We calculated the Debye temperature, elastic constant C33 and maximum zone-centre phonon frequency without LO shift of 13 crystals of space group P6/mmm with MACE-MPA-0, using MACE 0.3.16. The table shows the results.

```
crystal   elastic Debye temperature (K)  C33 (GPa)  max. phonon at Γ, no LO shift (cm⁻¹)
CdCo                                252      168.7                                230.60
KGa9Co2                             281       81.8                                300.68
HfCo3C2                             611      469.9                                644.35
ThAl2                               343       87.3                                382.28
YGa2                                353       80.3                                256.37
CoAgRu2                             299      206.1                                309.04
MnB2                                915      275.8                                868.52
WB2                                 528      419.3                                822.45
CdCo6Ge6                            367      351.6                                311.36
ZrNi6Si6                            589      535.5                                441.05
NbCo6Si6                            584      409.9                                433.33
TaCo6Ge6                            413      396.9                                339.37
GdRu3Si2                            349      236.5                                392.79
```

As a tendency, the Debye temperature increases with the maximum zone-centre phonon frequency without LO shift, so crystals with a higher maximum zone-centre phonon frequency without LO shift mostly show a higher Debye temperature. ThAl2 and YGa2 break the pattern. The maximum zone-centre phonon frequency without LO shift is 382.28 cm⁻¹ for ThAl2 and 256.37 cm⁻¹ for YGa2, yet the Debye temperature of ThAl2, 343 K, is lower than the 353 K of YGa2. The Debye temperature ranges from 252 K for CdCo to 915 K for MnB2.